**Elastic constant C12, heat capacity at 300 K and transverse speed of sound calculated for crystals of space group P-4m2**

We consider 19 crystals of space group P-4m2. Their elastic constant C12, heat capacity at 300 K and transverse speed of sound were calculated at the PET-OMAD-S level with UPET 0.3.1 and are listed in the table.

| crystal | C12 (GPa) | isobaric heat capacity at 300 K (J/(K·mol of atoms)) | transverse speed of sound (km/s) |
|---|---|---|---|
| ZnCd3Te4 | 23 | 24.4 | 1.64 |
| ZnHgSe2 | 30 | 24.1 | 1.73 |
| Ge2SnPb | 23 | 24.0 | 1.63 |
| Cd4Se3S | 34 | 23.9 | 1.65 |
| AlGa3Sb4 | 19 | 23.7 | 2.27 |
| Ge3Sn | 25 | 23.6 | 2.29 |
| Zn2SeS | 32 | 23.2 | 2.52 |
| Al3InSb4 | 20 | 23.2 | 2.38 |
| Ga3AlAs4 | 24 | 23.1 | 2.75 |
| ZnCd3S4 | 37 | 23.1 | 2.05 |
| SiGe2Sn | 30 | 22.9 | 2.42 |
| SiGe3 | 27 | 22.5 | 3.03 |
| Ga4AsP3 | 28 | 22.4 | 3.11 |
| BeHgS2 | 37 | 21.4 | 2.30 |
| Si7Sn | 38 | 20.8 | 3.62 |
| AlBAs2 | 34 | 20.6 | 3.49 |
| Si7C | 51 | 19.2 | 4.85 |
| ScAlN2 | 73 | 17.4 | 4.26 |
| GaBN2 | 69 | 14.3 | 5.60 |

- As a rule, though not without exceptions, the crystals with the higher heat capacities at 300 K show the lower elastic constants C12.
- An example that departs from the trend is ZnHgSe2. Its heat capacity at 300 K of 24.1 J/(K·mol of atoms) lies above the 23.2 J/(K·mol of atoms) of Al3InSb4, yet its elastic constant C12 is higher: 30 GPa against 20 GPa.
- The same kind of deviation appears for Cd4Se3S relative to Ga3AlAs4, since Cd4Se3S combines a higher heat capacity at 300 K (23.9 J/(K·mol of atoms), compared with 23.1 J/(K·mol of atoms)) with a higher elastic constant C12 (34 GPa, compared with 24 GPa).
- The highest elastic constant C12 in the table belongs to ScAlN2 (73 GPa), and the lowest to AlGa3Sb4 (19 GPa).